### Properties of crystals of space group I4/mcm: minimum optical phonon frequency and lattice parameter c

This table gives calculated minimum optical phonon frequency and lattice parameter c for 13 crystals of space group I4/mcm. The calculations used HSE06 and were run in the unnamed plane-wave code.

| crystal | min. optical phonon at Γ (cm⁻¹) | c (Å) |
|---|---|---|
| In2Rh | 37.3 | 5.8987 |
| In2Ir | 59.3 | 5.8276 |
| RuSn2 | 92.1 | 5.7666 |
| Hf2Co | 72.0 | 5.5853 |
| Hf2Ni | 91.0 | 5.3178 |
| In2Cu | 68.4 | 5.3090 |
| Zr2Ni | 122.8 | 5.2953 |
| Ti2Ni | 116.2 | 4.9510 |
| CuAg2 | 54.2 | 4.9467 |
| Mn2P | -556.4 | 4.8198 |
| Al2Cu | 137.5 | 4.8056 |
| V2Co | 143.2 | 4.7279 |
| Mn2B | -79.6 | 4.0183 |

Of the crystals listed, V2Co has the highest minimum optical phonon frequency, at 143.2 cm⁻¹, and Mn2P has the lowest, at -556.4 cm⁻¹. Within this set, the lattice parameter c does not follow the minimum optical phonon frequency in any recognizable way. The minimum optical phonon frequency shows no steady trend in the series Ti2Ni 116.2 cm⁻¹, Zr2Ni 122.8 cm⁻¹, Hf2Ni 91.0 cm⁻¹, in which only one element changes, moving down its group. Negative entries in the phonon frequency table represent imaginary frequencies. Such frequencies show that the structure is unstable in the form given.